Computed change in volume per atom and distance to the site's neighbours in gallium-doped crystals

This table holds the change in volume per atom and distance to the site's neighbours of 7 gallium-doped crystals. All values were computed in the unnamed plane-wave code at the PBEsol level.

```
crystal    crystal structure                      defect  change in volume (%)  mean distance to neighbours (Å)
Co3Ru2Si5             P4/mmm  Ga-doped, cell of 40 atoms                 1.919                            2.656
Zn3P2               P4_2/nmc  Ga-doped, cell of 40 atoms                 0.423                            2.422
Si5Sn3                  Pmm2  Ga-doped, cell of 32 atoms                −1.427                            2.411
Si3Ge                     Cm  Ga-doped, cell of 24 atoms                 0.493                            2.396
ZrSiO4                I4_1/a  Ga-doped, cell of 60 atoms                 1.044                            1.840
Ca2SiO4               I4/mmm  Ga-doped, cell of 35 atoms                 3.067                            1.930
ZnCdSeS                  R3m  Ga-doped, cell of 32 atoms                 1.317                            2.451
```

In this table the distance to the site's neighbours and the change in volume per atom show no clear relation. The largest change in volume per atom in the set belongs to Ga-doped Ca2SiO4 at 3.067 %, the smallest to Ga-doped Si5Sn3 at −1.427 %.